This table gives the mean nearest-neighbour distance and layer spacing of 15 sheets that contain tellurium. The values are results of calculations with SevenNet-l3i5+D3(BJ) in SevenNet.

| crystal | form | mean nearest-neighbour distance (Å) | layer spacing (Å) |
|---|---|---|---|
| GaInTe2 | turned 180°, Te over a hollow | 2.6987 | 8.4684 |
| BiSb3Te2Se4 | 2 layers | 2.8553 | 9.5594 |
| WMoTeSe3 | 2 layers | 2.5679 | 6.4395 |
| PtSnTeSeS2 | 2 layers | 2.5416 | 5.8132 |
| Bi2Te2S | 2 layers | 2.9732 | 9.6565 |
| Sb2Te2O | 2 layers | 2.5183 | 5.7510 |
| ScInTe3 | 2 layers | 2.8905 | 9.8604 |
| In6TeSe4S | 2 layers | 2.6476 | 8.5691 |
| GaTeCl | 3 layers | 2.3552 | 7.3362 |
| In2TeSe | parallel, Se over Te | 2.7602 | 9.5522 |
| BiSbTe3 | 2 layers | 3.0426 | 10.0944 |
| MnBi2Te4 | 2 layers | 2.9556 | 13.5373 |
| Bi2Te3 | turned 180°, Te over a deeper Te | 3.0966 | 10.4110 |
| Sb2TeSe2 | turned 180°, Se over Sb | 2.9052 | 9.7284 |
| Sb2Te2Se | turned 180°, Se over Te | 2.9436 | 11.1330 |

On the whole, the mean nearest-neighbour distance is larger where the layer spacing is larger. This is a tendency, not a law. Not every pair follows this. ScInTe3 has a layer spacing of 9.8604 Å, and Bi2Te2S one of 9.6565 Å. The mean nearest-neighbour distance of ScInTe3 is smaller, however, at 2.8905 Å compared with 2.9732 Å.